For 8 crystals that contain gold, we calculated the Young's moduli with r2SCAN+rVV10, using the unnamed plane-wave code. The results are collected in the table that follows. Unlike the other columns, the mean atomic mass requires no calculation of the crystal. The formula alone fixes it.

\begin{tabular}{lrrr}
\hline
crystal & structure & mean atomic mass (u) & Young's modulus (GPa) \\
\hline
Cs4Ag3AuO4 & Fmm2 & 93.02 & 27.1 \\
Cs2AgAuO2 & Fmmm & 100.44 & 27.8 \\
Cs4AgAu3O4 & Fmm2 & 107.87 & 28.9 \\
CsAuO & I4/mmm & 115.29 & 29.8 \\
AgAu3O2 & R-3m & 121.80 & 19.2 \\
Ag3Au & Cu3Au type & 130.15 & 92.4 \\
LuSc3Au4Sn4 & P-43m & 131.05 & 133.5 \\
AgAu & P4/mmm & 152.42 & 90.9 \\
\hline
\end{tabular}

As a rule of thumb, the Young's modulus follows the mean atomic mass here. A crystal whose mean atomic mass is higher mostly has a Young's modulus that is higher. One exception is AgAu3O2. Its mean atomic mass of 121.80 u is higher than the 100.44 u of Cs2AgAuO2, but its Young's modulus, at 19.2 GPa, is lower than that of Cs2AgAuO2, at 27.8 GPa. Of all the crystals in the table, LuSc3Au4Sn4 has the highest Young's modulus, at 133.5 GPa, and AgAu3O2 has the lowest, at 19.2 GPa. Of the crystals in the table, 5 contain oxygen. Their mean Young's modulus is 26.6 GPa, against 105.6 GPa for the others.